**Table of effective electron mass, lattice parameter a and minimum direct gap for crystals of space group Fm-3m that contain oxygen**

The following table contains the effective electron mass, lattice parameter a and minimum direct gap of 8 crystals of space group Fm-3m that contain oxygen. None of the values are measured. They were obtained from calculations with rSCAN in VASP.

```json
[
  {"crystal": "LiRePb2O6", "electron mass (mₑ)": 0.728, "a (Å)": 7.917, "minimum direct gap (eV)": 1.699},
  {"crystal": "BaSrTi2O6", "electron mass (mₑ)": 0.618, "a (Å)": 7.904, "minimum direct gap (eV)": 2.172},
  {"crystal": "Ba2NaClO6", "electron mass (mₑ)": 0.551, "a (Å)": 8.026, "minimum direct gap (eV)": 1.428},
  {"crystal": "Ba2NaBrO6", "electron mass (mₑ)": 0.521, "a (Å)": 8.171, "minimum direct gap (eV)": 1.422},
  {"crystal": "NbVAg2O6", "electron mass (mₑ)": 0.339, "a (Å)": 7.741, "minimum direct gap (eV)": 0.590},
  {"crystal": "Mg2ZrSnO6", "electron mass (mₑ)": 0.308, "a (Å)": 8.055, "minimum direct gap (eV)": 1.596},
  {"crystal": "ZrSnPb2O6", "electron mass (mₑ)": 0.296, "a (Å)": 8.229, "minimum direct gap (eV)": 3.026},
  {"crystal": "Rb2NbBiO6", "electron mass (mₑ)": 0.235, "a (Å)": 8.280, "minimum direct gap (eV)": 0.481}
]
```

Among the crystals in the table, Rb2NbBiO6 has the largest lattice parameter a, at 8.280 Å, and NbVAg2O6 the smallest, at 7.741 Å. A larger effective electron mass usually goes together with a smaller lattice parameter a in this table. Not every pair follows this rule. With 0.728 mₑ against 0.339 mₑ, LiRePb2O6 has a larger effective electron mass than NbVAg2O6, but its lattice parameter a is larger: 7.917 Å compared with 7.741 Å.